## Ionisation energy, electron affinity and mean nearest-neighbour distance of sheets that contain germanium

The following ionisation energy, electron affinity and mean nearest-neighbour distance values were obtained from SIESTA 5.4.2 calculations with PBEsol. The set comprised 11 sheets that contain germanium.

\begin{tabular}{lrrr}
\hline
crystal & ionisation energy (eV) & electron affinity (eV) & mean nearest-neighbour distance (Å) \\
\hline
Ge4Te3Se & 4.22 & 3.452 & 2.6736 \\
Ge2TeSe & 4.30 & 3.426 & 2.6300 \\
WGeTe3 & 4.33 & 4.233 & 2.5895 \\
GeSe & 4.52 & 3.478 & 2.5388 \\
CrGeTe3 & 4.97 & 4.662 & 2.6090 \\
GeBiSbTe3Se & 5.13 & 4.343 & 2.9692 \\
GeO & 5.40 & 3.322 & 2.0997 \\
GeBiSbTe2Se2 & 5.69 & 4.782 & 2.9051 \\
GeSnSe4 & 5.80 & 5.541 & 2.6257 \\
GeSnI2F2 & 6.15 & 4.717 & 2.6854 \\
GeBrN & 6.36 & 4.852 & 2.1796 \\
\hline
\end{tabular}

Crystals with a larger electron affinity generally had a higher ionisation energy as well. Against the tendency, WGeTe3 shows a larger electron affinity than GeO (4.233 eV vs. 3.322 eV), while its ionisation energy is lower (4.33 eV vs. 5.40 eV). The electron affinity ranged from 3.322 eV for GeO to 5.541 eV for GeSnSe4. CrGeTe3 (4.662 eV) and GeSnI2F2 (4.717 eV) were nearly equal in electron affinity. The ionisation energy, however, was 4.97 eV for CrGeTe3 and 6.15 eV for GeSnI2F2.